Computed values of lattice parameter a and formation energy in crystals of space group P-43m that contain tellurium

CP2K was used with LDA to calculate lattice parameter a and formation energy. The calculations cover 8 crystals of space group P-43m that contain tellurium. The table below gives the results.

```
crystal,a (Å),formation energy (eV/atom)
Hg4Te3Se,6.38,-0.1512
Hg4Te3S,6.31,-0.1557
Hg4TeSe3,6.18,-0.1782
ZnHg3Te4,6.36,-0.2088
MgHg3Te4,6.46,-0.3027
ZnCd3Te4,6.34,-0.3781
Zn3CdTe4,6.13,-0.4008
Mg3ZnTe4,6.32,-0.7073
```

Knowing the formation energy of a crystal in this table says little about its lattice parameter a. The lattice parameter a ranges from 6.13 Å for Zn3CdTe4 to 6.46 Å for MgHg3Te4.